The table below lists the density and volume per atom of 10 crystals of space group P3m1, calculated with rigid-ion Morse in LAMMPS 22 Jul 2025. The mean atomic mass in the table is not a calculated result but follows directly from the chemical formula.

```
crystal	density (g/cm³)	volume per atom (Å³)	mean atomic mass (u)
Ti3GeO8	2.105	22.6	28.69
MgCoO2	3.979	12.0	28.81
MgMnO2	3.547	13.0	27.81
Si2GeSnO8	2.521	20.6	31.29
MgZn5O6	5.289	11.7	37.27
Mg3MnZn2O6	4.021	12.2	29.55
ZrSi3O8	2.052	20.5	25.29
Ti3SiO8	1.919	21.6	24.97
MgCo2O3	4.383	12.0	31.69
Ti3SnO8	2.194	24.6	32.53
```

The largest volume per atom in the table belongs to Ti3SnO8 (24.6 Å³), the smallest to MgZn5O6 (11.7 Å³). Crystals with a larger volume per atom tend to have a lower density.

One counterexample is Ti3SnO8, whose volume per atom of 24.6 Å³ is larger than that of ZrSi3O8 (20.5 Å³). Its density of 2.194 g/cm³ is nevertheless higher than the 2.052 g/cm³ found for ZrSi3O8. Although Ti3SnO8 has the larger volume per atom, it is the denser of the two, because its atoms are heavier on average: 32.53 u against 25.29 u for ZrSi3O8. Along Ti3SiO8 21.6 Å³, Ti3GeO8 22.6 Å³, Ti3SnO8 24.6 Å³, where only one element changes down its group, the volume per atom increases throughout. Splitting the table by whether the crystals contain magnesium gives a mean volume per atom of 12.2 Å³ for those 5 and 22.0 Å³ for the rest.